Using PBEsol as implemented in GPAW, we computed the electron affinity, ionisation energy and minimum direct gap of 9 films that contain aluminium, and the table shows them side by side. These calculations start from structures that had already been relaxed with r2SCAN.

| crystal | crystal structure | film | electron affinity (eV) | ionisation energy (eV) | minimum direct gap (eV) |
|---|---|---|---|---|---|
| Al3SbPN(010) | Cm | 5.4 Å | 4.58 | 4.9 | 0.49 |
| AlIn2Sb3(010) | Imm2 | 13.6 Å | 3.70 | 4.5 | 0.80 |
| Al2InBi2As(010) | Cm | 8.9 Å | 3.65 | 4.4 | 0.88 |
| Al2GaAsP2(010) | Imm2 | 9.8 Å | 4.48 | 5.3 | 1.14 |
| AlSiP3(001) | Pnma | 6.1 Å | 3.86 | 5.0 | 1.37 |
| AlSb(11-20) | wurtzite | 4.4 Å | 3.85 | 5.4 | 1.58 |
| GaAlAs2(100) | Pmn2_1 | 4.0 Å | 3.57 | 5.4 | 1.85 |
| Al2Ga2AsP3(010) | Cm | 3.9 Å | 3.63 | 5.7 | 2.19 |
| Al3Ga2P5(010) | Cm | 3.9 Å | 3.66 | 5.8 | 2.31 |

- No other crystal in the table reaches the minimum direct gap of Al3Ga2P5(010), 2.31 eV, and none falls below that of Al3SbPN(010), 0.49 eV.
- A larger minimum direct gap generally goes with a higher ionisation energy here, although individual crystals may not follow it.
- One pair that goes against it is Al2InBi2As(010) and Al3SbPN(010). Although Al2InBi2As(010) has the larger minimum direct gap, 0.88 eV compared with 0.49 eV, its ionisation energy of 4.4 eV is lower than the 4.9 eV of Al3SbPN(010).
- The 4 crystals that contain gallium have a mean minimum direct gap of 1.87 eV, against 1.02 eV for the rest.